**Densities of states near the Fermi level for crystals that contain silicon**

This table collects calculated densities of states near the Fermi level for 17 crystals that contain silicon, obtained with WC as implemented in GPAW 26.7.0. All calculations use structures relaxed beforehand with PBEsol. Unlike the other columns, the mean atomic mass follows from the formula alone and was not calculated.

```
crystal      structure  DOS within 0.2 eV of the Fermi level (states/eV per atom)  mean atomic mass (u)
IrSi              Pnma                                                       0.37                 110.2
PdPt3Si4            Pm                                                       0.23                 100.5
IrRuSiGe        Pmn2_1                                                       0.32                  98.5
CoPtSi2         Pmc2_1                                                       0.23                  77.5
Ta2NbSi6          C222                                                       0.36                  69.3
Co2NiPtSi4          Pm                                                       0.26                  60.5
SnGeSiC           P3m1                                                       0.07                  57.9
Co2Pd2RuSi5       P4mm                                                       0.52                  57.2
Co2Ni2SiGe        P3m1                                                       0.77                  56.0
V6NiSi            Pm-3                                                       1.77                  49.1
Fe3Si            Fm-3m                                                       0.90                  48.9
ZrTiSi2         Pmn2_1                                                       0.29                  48.8
NiRuSi4           R-3m                                                       0.35                  45.4
CoCuSi2         Pmc2_1                                                       0.30                  44.7
NiSi              Pmmn                                                       0.28                  43.4
VFeSi2            P2_1                                                       0.82                  40.7
SiGeC             Imma                                                       0.15                  37.6
```

The density of states near the Fermi level and the mean atomic mass show no clear relation in this table. Among these crystals, the highest density of states near the Fermi level belongs to V6NiSi, at 1.77 states/eV per atom, and the lowest to SnGeSiC, at 0.07 states/eV per atom.